We look at 9 crystals that contain phosphorus. The table gives their density, density of states near the Fermi level and volume per atom. The values were calculated in GPAW with PBEsol.

```
crystal,density (g/cm³),DOS within 0.2 eV of the Fermi level (states/eV per atom),volume per atom (Å³)
Zn2Pb2As3P (C2),6.5,0.050,25.517
Ni6Ge2P (P-62m),8.6,0.226,11.387
GaSb2AsP2 (P3m1),4.6,0.266,27.367
Au2PCl (R3m),8.8,0.301,21.824
ScRuP (P-62m),6.7,0.321,14.587
WMo4As4P (Cm),9.6,0.448,15.531
Co2AsP (Pmc2_1),7.7,0.556,12.079
HfRuP (P-62m),11.7,0.592,14.692
ScAuP (P-62m),8.9,0.865,16.908
```

ScAuP has the highest density of states near the Fermi level in the table, 0.865 states/eV per atom. The lowest density of states near the Fermi level belongs to Zn2Pb2As3P, with 0.050 states/eV per atom. Crystals with a higher density of states near the Fermi level mostly have a higher density as well. The trend fails for ScRuP and Ni6Ge2P. Their density of states near the Fermi level values are 0.321 states/eV per atom and 0.226 states/eV per atom. Their density values are 6.7 g/cm³ and 8.6 g/cm³. The density of ScRuP is lower, although its density of states near the Fermi level is higher.